### Calculated distance to the site's neighbours, change in volume per atom and gap between filled and empty levels of point defects in crystals that contain zinc

We calculated the distance to the site's neighbours, change in volume per atom and gap between filled and empty levels of 10 point defects in crystals that contain zinc with r2SCAN+rVV10. The calculations used the unnamed code. The table gives the results.

```
crystal     crystal structure                      defect  mean distance to neighbours (Å)  change in volume (%)  gap between filled and empty levels (eV)
ZnS                    P6_3mc  Se-doped, cell of 36 atoms                            2.632                  1.99                                       1.5
Cu2ZnSnSe4              I-42m  Si-doped, cell of 32 atoms                            2.382                 −0.48                                       0.0
ZnAg2I4                Pmn2_1  Bi-doped, cell of 28 atoms                            3.148                  1.61                                       0.9
ZnAg2SnS4               I-42m   V-doped, cell of 32 atoms                            2.234                 −2.01                                       0.5
MgZn3O4                 P-4m2   N-doped, cell of 32 atoms                            1.934                 −0.08                                       0.0
ZnAg2GeTe4                I-4   V-doped, cell of 32 atoms                            2.582                 −0.33                                       0.0
ZnGa2SiAs4              I-42m  In-doped, cell of 40 atoms                            2.590                  1.15                                       1.3
Zn2GeSnAs4                I-4  Pb-doped, cell of 40 atoms                            2.681                  0.50                                       0.4
ZnSnO3                    R-3  Ta-doped, cell of 40 atoms                            2.007                  0.88                                       0.0
Mg3ZnO4                 Pm-3m  Li-doped, cell of 64 atoms                            2.143                 −0.67                                       0.0
```

On average, the gap between filled and empty levels is 0.0 eV for the 3 crystals that contain oxygen. For the rest, it is 0.7 eV. A trend links the two properties. When the gap between filled and empty levels is larger, the distance to the site's neighbours is usually larger as well. Compare Se-doped ZnS with Bi-doped ZnAg2I4. The gap between filled and empty levels of Se-doped ZnS is larger, at 1.5 eV against 0.9 eV. But its distance to the site's neighbours is smaller, at 2.632 Å against 3.148 Å.